I calculated the volume per atom and formation energy of 11 crystals of space group Cmcm with MACE-MPA-0+D3(BJ) in MACE, and the results are in the table below. The mean atomic mass column does not come from the calculations but from the chemical formula.

| crystal | mean atomic mass (u) | volume per atom (Å³) | formation energy (eV/atom) |
|---|---|---|---|
| LiHO | 7.98 | 7.6 | -1.673 |
| MgSnO3 | 38.20 | 10.9 | -2.210 |
| Y3NbO7 | 42.87 | 13.2 | -3.495 |
| ZnSn2O5 | 47.85 | 13.3 | -1.762 |
| SrHfO3 | 62.82 | 13.7 | -3.649 |
| Hf3N2O3 | 76.44 | 14.0 | -2.927 |
| LiTaO3 | 47.18 | 14.3 | -2.696 |
| CuAgSe | 83.46 | 19.3 | -0.018 |
| CsCuO | 70.82 | 25.0 | -1.027 |
| CsAgO | 85.59 | 29.5 | -0.820 |
| CsAuO | 115.29 | 30.8 | -0.838 |

CsAuO has the largest volume per atom in the table, 30.8 Å³, and LiHO the smallest, 7.6 Å³. Looking down the columns, the crystals with the larger volume per atom usually also have the higher mean atomic mass. LiTaO3 and SrHfO3 go against this. The volume per atom of LiTaO3 is larger (14.3 Å³ against 13.7 Å³), but its mean atomic mass is lower than that of SrHfO3 (47.18 u against 62.82 u). The volume per atom rises steadily along the series CsCuO 25.0 Å³, CsAgO 29.5 Å³, CsAuO 30.8 Å³, in which one element descends its group of the periodic table. Taking the 3 crystals that contain caesium on their own, their volume per atom averages 28.4 Å³, against 13.3 Å³ for the rest.